Table of densities of states near the Fermi level: crystals that contain arsenic

Calculations with PBE in VASP 6.6.1 give the densities of states near the Fermi level of the 11 crystals that contain arsenic collected in the table. The calculations use structures that had previously been relaxed with PBEsol. The mean atomic mass follows from the formula of each crystal and is not among the calculated results.

| crystal | structure | DOS within 0.2 eV of the Fermi level (states/eV per atom) | mean atomic mass (u) |
|---|---|---|---|
| TaInAs | C2 | 0.5 | 123.6 |
| TaGaAs | C2 | 0.4 | 108.5 |
| TaAlAs | C2 | 0.5 | 94.3 |
| LaNi2As2 | P4/nmm | 0.4 | 81.2 |
| CsFe2As2 | I4/mmm | 0.8 | 78.9 |
| NiRhAs | P4/nmm | 0.2 | 78.8 |
| MnRuAs | P-62m | 0.5 | 77.0 |
| CdSiAs2 | R3m | 0.3 | 72.6 |
| Ba2Mn3As2O2 | I-4m2 | 0.4 | 69.0 |
| VMnAs | P4/nmm | 1.1 | 60.3 |
| InBAsN | R3m | 0.0 | 53.6 |

Looking down the column for density of states near the Fermi level, we find the highest value for VMnAs (1.1 states/eV per atom) and the lowest for InBAsN (0.0 states/eV per atom). Knowing the mean atomic mass of a crystal in this table tells us little about its density of states near the Fermi level. The mean density of states near the Fermi level is 0.7 states/eV per atom for the 3 crystals that contain manganese and 0.4 states/eV per atom for the rest of the table.